# Chlorine-doped crystals: computed density of states near the Fermi level and substitution energy

This table lists the density of states near the Fermi level and substitution energy of 7 chlorine-doped crystals. All values were calculated with PBEsol in VASP.

```json
[
  {"crystal": "TiN", "crystal structure": "I4/mmm", "defect": "Cl-doped, −1% biaxial strain in the (001) plane, cell of 32 atoms", "DOS within 0.4 eV of the Fermi level (states/eV per atom)": 0.4, "substitution energy (eV)": 4.63},
  {"crystal": "YB2C2", "crystal structure": "P4/mbm", "defect": "Cl-doped, cell of 40 atoms", "DOS within 0.4 eV of the Fermi level (states/eV per atom)": 0.2, "substitution energy (eV)": 5.46},
  {"crystal": "CoS2", "crystal structure": "Pa-3", "defect": "Cl-doped, cell of 24 atoms", "DOS within 0.4 eV of the Fermi level (states/eV per atom)": 0.6, "substitution energy (eV)": 0.71},
  {"crystal": "In2Fe2SeC", "crystal structure": "P4mm", "defect": "Cl-doped, cell of 24 atoms", "DOS within 0.4 eV of the Fermi level (states/eV per atom)": 0.6, "substitution energy (eV)": 0.96},
  {"crystal": "TiRu3O8", "crystal structure": "Cmmm", "defect": "Cl-doped, cell of 24 atoms", "DOS within 0.4 eV of the Fermi level (states/eV per atom)": 0.6, "substitution energy (eV)": 2.43},
  {"crystal": "YSe", "crystal structure": "I4/mmm", "defect": "Cl-doped, −2.4% biaxial strain in the (001) plane, cell of 32 atoms", "DOS within 0.4 eV of the Fermi level (states/eV per atom)": 0.5, "substitution energy (eV)": 1.09},
  {"crystal": "Ti4TaAl2C3", "crystal structure": "R3m", "defect": "Cl-doped, cell of 40 atoms", "DOS within 0.4 eV of the Fermi level (states/eV per atom)": 0.4, "substitution energy (eV)": 1.15}
]
```

The substitution energy and the density of states near the Fermi level mostly move in opposite directions here. Where the substitution energy is higher, the density of states near the Fermi level is usually lower. The tendency does not always hold. For Cl-doped TiRu3O8 the substitution energy is 2.43 eV, for Cl-doped YSe it is 1.09 eV. The density of states near the Fermi level of Cl-doped TiRu3O8 is 0.6 states/eV per atom, which is higher than the 0.5 states/eV per atom of Cl-doped YSe.

A note on the defects: they carry no charge, and their energies assume atoms are exchanged with the pure elements.